### Crystals of space group P3m1: elastic constant C12, volume per atom and elastic constant C13

This entry covers 15 crystals of space group P3m1. Their elastic constant C12, volume per atom and elastic constant C13 come from PET-MAD-S 1.6 calculations run in UPET 0.3.1.

```
crystal	C12 (GPa)	volume per atom (Å³)	C13 (GPa)
AlGa4BiN6	110.01	12.5	78.80
Ti3Nb3Al2C4	94.85	13.0	103.87
InCu2Pd2SnBi2	80.23	20.6	67.94
InAuS2	71.24	24.5	15.53
NbSi3Ge2C2	70.05	16.2	87.76
Al3SbPN	65.80	19.2	54.81
MgZnCd4S6	50.65	23.9	45.41
CdSnTeSe	50.40	34.2	15.39
Cd2HgS3	49.97	25.6	43.84
GaIn5P6	49.55	24.8	34.36
Mg4TeSeS2	37.34	26.1	33.72
Ga4Sb2AsP	37.13	25.1	25.64
Al3Ga3Sb5P	34.06	27.6	26.56
MgZnHgTe3	28.24	32.5	25.50
SiSnPb	27.15	31.6	35.04
```

A higher elastic constant C12 tends to come with a smaller volume per atom in this table. CdSnTeSe does not fit this tendency. Its elastic constant C12 is higher than that of Ga4Sb2AsP (50.40 GPa against 37.13 GPa), yet its volume per atom is larger (34.2 Å³ against 25.1 Å³). With an elastic constant C12 of 50.65 GPa, MgZnCd4S6 is very close to CdSnTeSe at 50.40 GPa. In volume per atom, however, the two are well apart, at 23.9 Å³ and 34.2 Å³. For the 3 crystals that contain tellurium, the mean volume per atom is 30.9 Å³, while the other crystals average 22.1 Å³. CdSnTeSe has the largest volume per atom in the table, at 34.2 Å³, and AlGa4BiN6 the smallest, at 12.5 Å³.

Keep in mind that these calculations say nothing about whether each crystal can be made. Some are known only from calculations.